The table lists mean nearest-neighbour distance and surface energy for 8 films with (010) faces, calculated with PBE in GPAW 26.7.0.

```
crystal          crystal structure    film  mean nearest-neighbour distance (Å)  surface energy (J/m²)
MnCoP(010)                    Pnma   5.2 Å                                 2.24                    2.1
AlGa2SbAs2(010)                 Cm   6.3 Å                                 2.52                    0.6
Nb2AsP(010)                     Pc   9.6 Å                                 2.52                    1.9
HfPtSi(010)                   Pnma   5.9 Å                                 2.54                    2.2
AlAgTeSe(010)                   Cc  13.2 Å                                 2.54                    0.2
LiAg3Br4(010)                 C2/m   6.1 Å                                 2.65                    0.2
NbTe2(010)                    C2/m   7.2 Å                                 2.68                    0.5
Ta3Nb(010)                    Cmmm   7.1 Å                                 2.81                    2.3
```

Of all crystals here, Ta3Nb(010) has the largest mean nearest-neighbour distance and MnCoP(010) the smallest. Between the mean nearest-neighbour distance and the surface energy of these crystals no clear connection appears. AlGa2SbAs2(010) and HfPtSi(010) match in mean nearest-neighbour distance (2.52 Å against 2.54 Å) but not in surface energy (0.6 J/m² against 2.2 J/m²).